### Calculated distance to the site's neighbours and change in volume per atom of point defects in crystals that contain magnesium

For 15 point defects in crystals that contain magnesium, the distance to the site's neighbours and change in volume per atom were calculated with MACE-MPA-0, using MACE, and the results are collected in the following table.

| crystal | crystal structure | defect | mean distance to neighbours (Å) | change in volume (%) |
|---|---|---|---|---|
| MgCd5Te3S3 | Pm | 20% Al | 2.62 | −3.2 |
| Mg2BeCd2Te5 | R3m | 20% As | 2.69 | −1.6 |
| Mg2GeSnN4 | Pc | 25% Cu | 2.11 | −1.2 |
| MgZn6CdO8 | Cm | 16.7% Al | 1.82 | −0.9 |
| Mg2Si2AsP3 | C2 | 16.7% S | 2.47 | −0.6 |
| MgGeN2 | P3m1 | Ga-doped, −0.5% biaxial strain in the (0001) plane, cell of 36 atoms | 1.84 | −0.1 |
| MgZn7O8 | P3m1 | Fe-doped, cell of 48 atoms | 2.04 | 0.3 |
| Mg2PCl | R3m | Se-doped, cell of 28 atoms | 2.59 | 0.7 |
| Mg2SiO4 | P-3m1 | N-doped, cell of 42 atoms | 1.70 | 0.7 |
| Mg6TeSe3S2 | P3m1 | P-doped, cell of 36 atoms | 2.52 | 0.7 |
| Mg3TeSeS | Imm2 | Br-doped, cell of 30 atoms | 2.91 | 1.2 |
| Mg3SeS2 | P3m1 | P-doped, cell of 24 atoms | 2.49 | 2.0 |
| MgZnSnSe4 | I-4 | Na-doped, cell of 35 atoms | 2.80 | 2.3 |
| La2MgMnO6 | R-3 | Ca-doped, cell of 40 atoms | 2.21 | 2.6 |
| MgMoO4 | C2/m | Ag-doped, cell of 24 atoms | 2.31 | 4.4 |

The distance to the site's neighbours and the change in volume per atom appear to vary independently of each other in this set. At one end of the range lies Ag-doped MgMoO4, whose change in volume per atom of 4.4 % is the largest in the table. At the other end lies MgCd5Te3S3 with 20% Al, with −3.2 %.

For the 3 crystals that contain cadmium, the change in volume per atom averages −1.9 %. The remaining crystals average 1.1 %. A similar distance to the site's neighbours does not guarantee a similar change in volume per atom. For MgCd5Te3S3 with 20% Al and Se-doped Mg2PCl, the distance to the site's neighbours is 2.62 Å and 2.59 Å, but the change in volume per atom is −3.2 % and 0.7 %.